Listed below are the formation energy, density of states near the Fermi level and mean nearest-neighbour distance of 8 crystals of space group Cmcm that contain germanium, as calculated using PBEsol and the VASP code.

```
crystal  formation energy (eV/atom)  DOS within 0.2 eV of the Fermi level (states/eV per atom)  mean nearest-neighbour distance (Å)
V3GeN                        −0.855                                                       0.77                               2.0888
TaGe                         −0.121                                                       0.59                               2.5847
LaCoGe2                      −0.739                                                       0.59                               2.5259
Nb3GeN                       −0.883                                                       0.49                               2.2513
Ni3SiGe                      −0.424                                                       0.40                               2.3197
HfGe                         −0.714                                                       0.31                               2.6399
ZrGe2                        −0.698                                                       0.25                               2.6723
WSiGe                        −0.212                                                       0.16                               2.6287
```

For most of the crystals, a larger mean nearest-neighbour distance goes together with a lower density of states near the Fermi level. An exception is TaGe: its mean nearest-neighbour distance (2.5847 Å) is larger than that of Ni3SiGe (2.3197 Å), yet its density of states near the Fermi level (0.59 states/eV per atom) is higher than that of Ni3SiGe (0.40 states/eV per atom). The highest density of states near the Fermi level in the table is that of V3GeN, at 0.77 states/eV per atom, whereas WSiGe, at 0.16 states/eV per atom, has the lowest.